## Calculated values of volume per atom and formation energy for crystals of space group Cm

The table lists the volume per atom and formation energy of 7 crystals of space group Cm, calculated with PET-OMAD-S in UPET. The mean atomic mass was not calculated but followed directly from the formula of each crystal.

| crystal | volume per atom (Å³) | formation energy (eV/atom) | mean atomic mass (u) |
|---|---|---|---|
| GaInB6P4N4 | 11.6 | -0.151 | 26.8 |
| NbSi3Ge2C2 | 14.2 | 0.048 | 43.3 |
| SiGe5C4 | 13.4 | 0.744 | 43.9 |
| Si3Ge2Sn3C4 | 16.0 | 0.432 | 52.8 |
| Al3Ga2Sb2As2P | 24.5 | -0.262 | 64.5 |
| ZnCd3HgSe5 | 27.0 | -0.505 | 99.8 |
| Pb6Se5S | 34.3 | -0.407 | 139.2 |

Crystals with a larger volume per atom generally had a lower formation energy, although the trend was not strict. For Si3Ge2Sn3C4 and GaInB6P4N4, the relation was reversed: Si3Ge2Sn3C4 had the larger volume per atom (16.0 Å³, compared with 11.6 Å³), yet its formation energy (0.432 eV/atom) was higher than that of GaInB6P4N4 (-0.151 eV/atom).